Crystals that contain zinc: calculated band gap and elastic constant C12

We computed the band gap and elastic constant C12 of 12 crystals that contain zinc with WC in SIESTA 5.4.2. The values are listed below.

| crystal | band gap (eV) | C12 (GPa) |
|---|---|---|
| Mg3ZnO4 (R-3m) | 3.3 | 79.9 |
| ZnS (P4_2/mnm) | 2.4 | 74.2 |
| Zn3TeS2 (I-4m2) | 1.2 | 34.6 |
| ZnSe2 (Pa-3) | 0.8 | 57.7 |
| Zn2TeSe (P3m1) | 0.7 | 50.3 |
| Zn2TeS (P3m1) | 0.4 | 48.9 |
| TiZn3 (Cu3Au type) | 0.0 | 105.7 |
| HfZnCu2 (Heusler) | 0.0 | 132.4 |
| ZnSiTe3 (R3c) | 0.0 | 55.5 |
| ZnTe (rock salt) | 0.0 | 41.2 |
| ZnSnSb2 (I-42d) | 0.0 | 38.5 |
| Y2ZnRh (P4/mmm) | 0.0 | 81.7 |

The band gap does not follow the elastic constant C12 in any obvious way here. Averaged over the 5 crystals that contain tellurium, the elastic constant C12 is 46.1 GPa. For the others, the mean is 81.4 GPa. Of all entries, HfZnCu2 shows the highest elastic constant C12, at 132.4 GPa, while Zn3TeS2 shows the lowest elastic constant C12, at 34.6 GPa.